We calculate density and mean nearest-neighbour distance for 6 crystals of space group Pmm2 that contain arsenic with PET-OMAD-S, running UPET, and list the results below. We take the mean atomic mass from the formula, not from the calculations.

| crystal | density (g/cm³) | mean atomic mass (u) | mean nearest-neighbour distance (Å) |
|---|---|---|---|
| Pd3AsP | 7.98 | 85 | 2.385 |
| Ga4SbAs2N | 5.70 | 71 | 2.322 |
| TaWAs2 | 13.00 | 129 | 2.567 |
| In4SbAs2N | 5.99 | 93 | 2.508 |
| Ga4As3P | 5.04 | 67 | 2.404 |
| Al4SbAs2N | 4.07 | 49 | 2.300 |

The density and the mean atomic mass tend to rise together here: a higher density usually comes with a higher mean atomic mass. Compare Pd3AsP with In4SbAs2N: the density of Pd3AsP is higher (7.98 g/cm³ against 5.99 g/cm³), and still its mean atomic mass is lower, at 85 u against 93 u. In4SbAs2N has heavier atoms than Pd3AsP and still comes out less dense. Its atoms take up 25.80 Å³ each, against 17.69 Å³ in Pd3AsP. Since density is mean atomic mass over volume per atom, the extra room decides the comparison. For the 3 entries that contain antimony, the mean density comes to 5.25 g/cm³. The other entries give 8.67 g/cm³. Replacing one element by the next heavier member of its group raises the density each time: Al4SbAs2N 4.07 g/cm³, Ga4SbAs2N 5.70 g/cm³, In4SbAs2N 5.99 g/cm³. TaWAs2 has the highest density in the table, at 13.00 g/cm³, and Al4SbAs2N the lowest, at 4.07 g/cm³.